## Calculated band gaps of crystals of space group Pm-3m

For 13 crystals of space group Pm-3m, the band gaps were calculated with HSE06@PBE, using GPAW. The values are collected below. The crystal structures were relaxed beforehand with PBEsol, a different method from the one used for these values. Unlike the other columns, the mean atomic mass comes from the formula, not from the calculations.

| crystal | mean atomic mass (u) | band gap (eV) |
|---|---|---|
| Na4H3I | 28 | 3.871 |
| CaPb3S4 | 99 | 0.561 |
| Rb3KH4 | 37 | 3.543 |
| SrPb3F8 | 72 | 5.957 |
| BaSr3Te4 | 114 | 2.300 |
| Li3OF | 11 | 6.609 |
| CsLi3Br4 | 59 | 4.031 |
| SrCa3O4 | 34 | 5.302 |
| Ba3SrTe4 | 126 | 2.182 |
| Pb4SeS3 | 125 | 0.619 |
| KLi3I4 | 71 | 4.607 |
| CaMg3S4 | 30 | 3.510 |
| KNa3F4 | 23 | 7.795 |

- On the whole, the mean atomic mass falls as the band gap rises: where the band gap is larger, the mean atomic mass tends to be lower.
- SrPb3F8 and CaMg3S4 go the other way. Although the band gap of SrPb3F8 is larger (5.957 eV versus 3.510 eV), its mean atomic mass of 72 u is higher than the 30 u found for CaMg3S4.
- The largest band gap in the set belongs to KNa3F4 at 7.795 eV, the smallest to CaPb3S4 at 0.561 eV.
- Taking only the 3 crystals that contain fluorine, the mean band gap comes to 6.787 eV, against 3.053 eV for the remaining ones.